### Table of elastic constant C33, mean nearest-neighbour distance and elastic constant C44: crystals of four elements

Unnamed-code calculations with rVV10 gave the elastic constant C33, mean nearest-neighbour distance and elastic constant C44 of the 6 crystals of four elements set out in the table.

\begin{tabular}{lrrr}
\hline
crystal & C33 (GPa) & mean nearest-neighbour distance (Å) & C44 (GPa) \\
\hline
TiSnSeS3 (P3m1) & 38.2 & 2.55 & 8 \\
Hf2TeSe2S (P3m1) & 42.5 & 2.69 & 11 \\
GaTlSeS (P-6m2) & 43.0 & 2.59 & 7 \\
InGe2BiS5 (P3m1) & 44.2 & 2.65 & 16 \\
PbAs2Te2Se2 (R-3m) & 47.2 & 2.92 & 27 \\
W4Te3Se3S2 (P3m1) & 55.6 & 2.60 & 15 \\
\hline
\end{tabular}

Where the mean nearest-neighbour distance is larger, the elastic constant C44 is mostly higher as well, though not in every case. Hf2TeSe2S goes against this: its mean nearest-neighbour distance is larger than that of InGe2BiS5 (2.69 Å against 2.65 Å), yet its elastic constant C44 is lower (11 GPa against 16 GPa). The mean nearest-neighbour distance is largest for PbAs2Te2Se2 (2.92 Å) and smallest for TiSnSeS3 (2.55 Å).